Densities of states near the Fermi level of crystals that contain platinum

The values in this table are calculated densities of states near the Fermi level for 9 crystals that contain platinum, obtained with PBEsol as implemented in VASP. Before these calculations, all structures had been relaxed with PBE. The column of mean atomic mass is derived from the formula alone and involves no calculation.

| crystal | structure | mean atomic mass (u) | DOS within 0.2 eV of the Fermi level (states/eV per atom) |
|---|---|---|---|
| Pt2Ge | P-62m | 154.3 | 0.2 |
| Al2Cu2Pt | C2/m | 75.2 | 0.3 |
| Al2NiPt | Pmn2_1 | 76.9 | 0.4 |
| NiPd3PtSi5 | P4mm | 71.3 | 0.4 |
| Co3PtSi3Ge | R3 | 66.1 | 0.5 |
| Pd2Pt2Te2SeS | P3m1 | 121.2 | 0.5 |
| Cu6PtRh | P-6m2 | 84.9 | 0.6 |
| Co3Ni2Pt3 | R3m | 109.9 | 1.2 |
| MnFeCo5Pt | Pmmm | 75.1 | 1.2 |

No clear connection between the density of states near the Fermi level and the mean atomic mass appears in these data.